## Density and formation energy of crystals that contain platinum

Here we have 9 crystals that contain platinum, and the table gives their density and formation energy as we calculate them with PET-OMAD-S in UPET. We work out the mean atomic mass from the formula, so it isn't a result of the calculations.

```
crystal    structure  density (g/cm³)  formation energy (eV/atom)  mean atomic mass (u)
Pt3Rh           Cmmm            19.54                       -0.01                 172.0
TaPtRu2      Heusler            16.14                       -0.05                 144.5
PtIrMo6         Pm-3            13.21                       -0.10                 120.4
SrPtAs      P6_3/mmc             8.53                       -0.98                 119.2
Zn3Ga2Pt3       Pmm2            13.23                       -0.38                 115.1
PtSi       rock salt            11.94                       -0.36                 111.6
Zn2PdPt         Cmcm            12.99                       -0.59                 108.1
Cu6AuPt        Fm-3m            12.82                       -0.10                  96.7
PtAsN          P2_13            11.90                        0.00                  94.7
```

Mean atomic mass and density tend to move together here: a higher mean atomic mass usually comes with a higher density. Take SrPtAs and Zn2PdPt. The mean atomic mass of SrPtAs is higher, 119.2 u against 108.1 u, but its density, 8.53 g/cm³, is lower than that of Zn2PdPt, 12.99 g/cm³. Compare SrPtAs with Zn2PdPt. The atoms of SrPtAs are heavier, but each one also gets more space: 23.216 Å³ against 13.819 Å³. Since density is the mean atomic mass divided by the volume per atom, that extra space is what makes SrPtAs the less dense one. For PtIrMo6 we find a mean atomic mass of 120.4 u and a density of 13.21 g/cm³. For SrPtAs the mean atomic mass is about the same, 119.2 u, but the density is clearly different, 8.53 g/cm³.